## Calculated Young's modulus, bulk modulus, Debye temperature and density of crystals that contain zirconium

The table lists Young's modulus, bulk modulus, Debye temperature and density for 14 crystals that contain zirconium, calculated with MACE-MPA-0+D3(BJ) in MACE.

<table>
<tr><th>crystal</th><th>Young's modulus (GPa)</th><th>bulk modulus (GPa)</th><th>elastic Debye temperature (K)</th><th>density (g/cm³)</th></tr>
<tr><td>ZrGeO4 (P4/nbm)</td><td>200.3</td><td>226.75</td><td>537.54</td><td>5.965</td></tr>
<tr><td>Zr5HfN6O3 (Cm)</td><td>199.8</td><td>203.98</td><td>475.38</td><td>6.985</td></tr>
<tr><td>ZrZnAl2N4 (Pm)</td><td>185.9</td><td>169.88</td><td>569.45</td><td>4.610</td></tr>
<tr><td>Zr3HfO8 (Pm)</td><td>205.8</td><td>162.34</td><td>501.74</td><td>6.640</td></tr>
<tr><td>Ba2Sr2Zr3HfO12 (P-1)</td><td>209.1</td><td>152.54</td><td>492.58</td><td>6.246</td></tr>
<tr><td>BaSrZrSnO6 (P4/mmm)</td><td>218.6</td><td>148.07</td><td>513.18</td><td>6.103</td></tr>
<tr><td>BaSrZrPdO6 (F-43m)</td><td>185.0</td><td>143.65</td><td>469.24</td><td>6.294</td></tr>
<tr><td>Ba2ZrPdO6 (Fm-3m)</td><td>184.3</td><td>141.12</td><td>449.94</td><td>6.706</td></tr>
<tr><td>Sr2ZrTiO6 (Amm2)</td><td>157.1</td><td>134.43</td><td>482.61</td><td>5.129</td></tr>
<tr><td>KScZr2O6 (Amm2)</td><td>130.4</td><td>129.30</td><td>470.14</td><td>4.160</td></tr>
<tr><td>CaZrO3 (R-3)</td><td>138.7</td><td>121.24</td><td>486.71</td><td>4.290</td></tr>
<tr><td>ZrSiO4 (F-43m)</td><td>41.8</td><td>99.83</td><td>308.48</td><td>2.116</td></tr>
<tr><td>ZrHfTi2S8 (Pm)</td><td>92.8</td><td>81.05</td><td>347.16</td><td>4.682</td></tr>
<tr><td>ZrSnS4 (Imma)</td><td>64.0</td><td>51.08</td><td>288.34</td><td>4.068</td></tr>
</table>

The density is highest for Zr5HfN6O3 (6.985 g/cm³) and lowest for ZrSiO4 (2.116 g/cm³). Where the density is higher, the Young's modulus is mostly higher as well.

Against the trend, Zr5HfN6O3, although its density (6.985 g/cm³) is higher than that of BaSrZrSnO6 (6.103 g/cm³), has a Young's modulus of 199.8 GPa, which is lower than the 218.6 GPa of BaSrZrSnO6. Likewise, Ba2ZrPdO6 has a higher density than ZrGeO4 (6.706 g/cm³ and 5.965 g/cm³), but a lower Young's modulus (184.3 GPa and 200.3 GPa). Averaged over the 4 crystals that contain barium, the density is 6.337 g/cm³. Over the others it is 4.864 g/cm³.